Crystals of space group P4/mmm: calculated minimum optical phonon frequency, elastic constant C44 and Young's modulus

The table below lists the minimum optical phonon frequency, elastic constant C44 and Young's modulus of 15 crystals of space group P4/mmm, all calculated with PBEsol in the unnamed code.

\begin{tabular}{lrrr}
\hline
crystal & min. optical phonon at Γ (cm⁻¹) & C44 (GPa) & Young's modulus (GPa) \\
\hline
TiTaVAl5 & 143 & 104.38 & 202.6 \\
Ta3GaRu2 & 65 & 70.56 & 199.7 \\
SrHf2PbO6 & -99 & 74.70 & 241.8 \\
Ba6SiGeO2 & 15 & 24.77 & 67.4 \\
CaTi2SnO6 & -171 & 92.93 & 257.6 \\
Ti2Pb2O5 & -153 & 41.80 & 146.5 \\
TaAl5Rh4 & 72 & 126.66 & 266.8 \\
Y2ZnPt & 86 & 41.63 & 102.3 \\
In6Rh & 33 & 2.55 & 15.4 \\
TiTaAl5W & 119 & 94.53 & 166.1 \\
Hf3TiC4 & 112 & 171.15 & 450.6 \\
Ca3ZnO4 & -163 & 75.43 & 190.4 \\
TiTa2VC4 & 152 & 191.22 & 558.7 \\
Zr2TiTaN4 & 133 & 132.28 & 427.0 \\
TiAl5Ir & 142 & 71.49 & 173.1 \\
\hline
\end{tabular}

- TiTa2VC4 gave the highest Young's modulus of all the crystals listed (558.7 GPa), and In6Rh gave the lowest Young's modulus (15.4 GPa).
- The Young's modulus and the elastic constant C44 mostly rose together: crystals with a higher Young's modulus generally showed a higher elastic constant C44.
- The tendency did not hold for Ta3GaRu2 and TiTaAl5W. Although the Young's modulus of Ta3GaRu2 was higher (199.7 GPa, compared with 166.1 GPa), its elastic constant C44 came out lower (70.56 GPa, compared with 94.53 GPa).

A negative number in the phonon table denoted an imaginary frequency. We read each such case as a sign that the structure was unstable in this form. Whether all of these crystals can be made was not settled by these calculations. Some of them exist only on paper.